## Nickel vacancies in crystals that contain oxygen compared by maximum shift of a host atom and outward shift of the neighbours

This entry covers 7 nickel vacancies in crystals that contain oxygen. Their maximum shift of a host atom and outward shift of the neighbours were calculated with MACE-MPA-0, using MACE 0.3.16.

```
crystal  crystal structure                                      defect  max. shift of a host atom (Å)  mean outward shift of neighbours (Å)
MgNi4O8               R-3m  Ni vacancy (site 2 of 2), cell of 25 atoms                            0.0                                  0.04
NiCO3                 R-3c                Ni vacancy, cell of 39 atoms                            0.1                                  0.09
GeNi2O4             spinel                Ni vacancy, cell of 27 atoms                            0.1                                  0.09
NiO2                     –         Ni vacancy, sheet, cell of 35 atoms                            0.1                                  0.13
NiO              rock salt                Ni vacancy, cell of 31 atoms                            0.2                                  0.16
MgNiO2                C2/m  Ni vacancy (site 2 of 2), cell of 23 atoms                            0.2                                  0.14
MgNiO3                 R-3                Ni vacancy, cell of 39 atoms                            0.2                                  0.18
```

The outward shift of the neighbours is largest for the Ni vacancy in MgNiO3, with 0.18 Å. It is smallest for the Ni vacancy in MgNi4O8, with 0.04 Å. Where the outward shift of the neighbours is larger, the maximum shift of a host atom is mostly larger too.